## Calculated band gaps for a set of crystals of space group R-3c

Tabulated are calculated band gaps (vdW-DF-cx, VASP) for 10 crystals of space group R-3c. The calculations use structures previously relaxed with PBEsol. The mean atomic mass is not a calculated result but follows from the formula.

\begin{tabular}{lrr}
\hline
crystal & mean atomic mass (u) & band gap (eV) \\
\hline
Al2O3 & 20.4 & 6.19 \\
Sc2O3 & 27.6 & 4.23 \\
Ti2O3 & 28.7 & 0.00 \\
Cr2O3 & 30.4 & 1.38 \\
GaF3 & 31.7 & 5.14 \\
Ga2O3 & 37.5 & 2.77 \\
InF3 & 43.0 & 4.35 \\
Y2O3 & 45.2 & 4.50 \\
In2O3 & 55.5 & 1.21 \\
Bi2O3 & 93.2 & 2.01 \\
\hline
\end{tabular}

The band gap is largest for Al2O3, at 6.19 eV, and smallest for Ti2O3, at 0.00 eV. Here the band gap does not follow the mean atomic mass in any evident way.